# Carbon-doped crystals: distance to the site's neighbours, change in volume per atom and gap between filled and empty levels

This entry collects 9 carbon-doped crystals. For each one, the distance to the site's neighbours, change in volume per atom and gap between filled and empty levels were calculated with r2SCAN+rVV10, and the runs were done in the unnamed code.

\begin{tabular}{lrrrrr}
\hline
crystal & crystal structure & defect & mean distance to neighbours (Å) & change in volume (\%) & gap between filled and empty levels (eV) \\
\hline
InAs & zinc blende & C-doped, cell of 32 atoms & 2.2132 & -3.426 & 0.00 \\
Sc2AlN3 & P4/mmm & C-doped, cell of 48 atoms & 2.1828 & 0.542 & 0.00 \\
InSe & P-6m2 & C-doped, cell of 32 atoms & 2.1675 & -2.496 & 0.32 \\
MoS2 & P6\_3/mmc & C-doped, cell of 24 atoms & 2.0189 & -0.540 & 0.34 \\
AlGa5P3N3 & P3m1 & C-doped, cell of 48 atoms & 2.0172 & -0.295 & 0.00 \\
NiO & rock salt & C-doped, cell of 32 atoms & 1.9997 & -1.168 & 0.00 \\
GeSe & Pnma & C-doped, cell of 32 atoms & 1.9447 & -0.907 & 0.90 \\
SiO2 & P4\_2/mnm & C-doped, cell of 48 atoms & 1.8921 & 1.261 & 3.43 \\
BN & R3m & C-doped, cell of 64 atoms & 1.5063 & 0.405 & 1.16 \\
\hline
\end{tabular}

Of all entries, C-doped InAs has the largest distance to the site's neighbours (2.2132 Å) and C-doped BN has the smallest distance to the site's neighbours (1.5063 Å). The distance to the site's neighbours mostly runs against the gap between filled and empty levels. Crystals whose gap between filled and empty levels is larger generally show a smaller distance to the site's neighbours. There are exceptions, C-doped InSe among them. Its gap between filled and empty levels (0.32 eV) is larger than that of C-doped NiO (0.00 eV), while its distance to the site's neighbours (2.1675 Å) is larger than that of C-doped NiO (1.9997 Å).